Entries: 21 crystals that contain aluminium. Columns: elastic constant C33, Young's modulus and maximum zone-centre phonon frequency without LO shift, as calculated with SevenNet-0 in SevenNet.

```
crystal      structure  C33 (GPa)  Young's modulus (GPa)  max. phonon at Γ, no LO shift (cm⁻¹)
LaAl2Pb2         P-3m1       68.5                     35                                   223
Al2Ga3InSb6       P3m1       66.7                     40                                   279
Al2Ga4Sb3P3      P-4m2       87.0                     56                                   362
Al2SbAs          P-4m2       81.8                     58                                   316
ScMn2AlAs         I4mm      128.3                     59                                   342
AlGaInP3          P3m1      122.5                     77                                   385
Al4Ni3Ag        P4/mmm      195.2                     96                                   375
V3AlO6              R3      245.5                    115                                   604
Al4CoNi2Ru        R-3m      278.4                    127                                   284
AlBAsN            P3m1      292.6                    131                                   786
Al2CuIrRu2      P4/mmm      228.9                    135                                   351
AlAgO2            R-3m      400.0                    138                                   629
MnAl2Ru         P4/mmm      138.1                    145                                   267
Al4AsP3           R-3m      180.2                    149                                   352
Al2CoCuRu2      P4/mmm      277.4                    149                                   358
AlInO3            R-3c      255.2                    161                                   654
ScAl2N3          I-4m2      239.3                    185                                   720
ScAl2InN4        P-42m      241.1                    185                                   662
AlInO3             R3c      218.6                    209                                   649
LuAl2GaO6           R3      271.9                    218                                   677
LaLuAl2O6       P4/mmm      347.5                    276                                   853
```

Of all entries, AlAgO2 has the highest elastic constant C33 at 400.0 GPa, while Al2Ga3InSb6 has the lowest at 66.7 GPa. The elastic constant C33 and the Young's modulus tend to rise together, with some exceptions. AlBAsN and AlInO3 (R3c) run against this: AlBAsN has the higher elastic constant C33 (292.6 GPa against 218.6 GPa), yet its Young's modulus is lower, 131 GPa against 209 GPa. Al4AsP3 and V3AlO6 give one more exception. Although the elastic constant C33 of V3AlO6 is higher (245.5 GPa compared with 180.2 GPa), the Young's modulus of V3AlO6 is lower: 115 GPa compared with 149 GPa for Al4AsP3. The mean elastic constant C33 is 78.5 GPa among the 3 crystals that contain antimony and 229.4 GPa among the rest.